# Calculated elastic constant C11, mean nearest-neighbour distance and elastic constant C12 for crystals with the Heusler structure that contain germanium

Using SevenNet at the SevenNet-l3i5 level, we calculated the elastic constant C11, mean nearest-neighbour distance and elastic constant C12 of 10 crystals with the Heusler structure that contain germanium. The values are listed below.

```
crystal,C11 (GPa),mean nearest-neighbour distance (Å),C12 (GPa)
LiPd2Ge,130.06,2.64,120
ZnAg2Ge,71.16,2.85,84
Co2ReGe,224.70,2.54,281
Ni2RuGe,171.77,2.55,225
Co2PdGe,221.20,2.55,225
CdAg2Ge,74.34,2.94,82
Zr2TiGe,135.48,2.95,110
Ru2SiGe,316.38,2.59,214
CuPd2Ge,145.79,2.65,145
Co2PtGe,246.62,2.55,274
```

As the elastic constant C12 becomes higher, the mean nearest-neighbour distance mostly becomes smaller, with some exceptions. Compare Zr2TiGe with ZnAg2Ge: Zr2TiGe has the higher elastic constant C12 (110 GPa against 84 GPa) but the larger mean nearest-neighbour distance (2.95 Å against 2.85 Å). Of the crystals in the table, Zr2TiGe has the largest mean nearest-neighbour distance (2.95 Å) and Co2ReGe the smallest mean nearest-neighbour distance (2.54 Å).